Lattice parameter a, density of states near the Fermi level and formation energy for crystals with the half-Heusler structure: calculated values

Listed below are 7 crystals with the half-Heusler structure with their lattice parameter a, density of states near the Fermi level and formation energy. All values were calculated with TPSS in VASP.

```
crystal,a (Å),DOS within 0.2 eV of the Fermi level (states/eV per atom),formation energy (eV/atom)
MgAuSn,6.48,0.342,-0.4093
MgCuSn,6.19,0.338,-0.1530
MgAgSn,6.50,0.352,-0.1405
MgZnSn,6.39,0.243,-0.0852
InIrAs,6.21,0.502,-0.0095
InIrBi,6.54,0.451,0.0052
InIrP,6.09,0.528,0.0893
```

The density of states near the Fermi level and the formation energy broadly rise together: the crystals with a higher density of states near the Fermi level mostly have a higher formation energy. An exception is seen with MgAuSn and MgZnSn: MgAuSn has the higher density of states near the Fermi level (0.342 states/eV per atom against 0.243 states/eV per atom), yet its formation energy (-0.4093 eV/atom) is lower than that of MgZnSn (-0.0852 eV/atom). When one element is exchanged for heavier members of the same group, as in MgCuSn 0.338 states/eV per atom, MgAgSn 0.352 states/eV per atom, MgAuSn 0.342 states/eV per atom, the density of states near the Fermi level does not rise or fall throughout.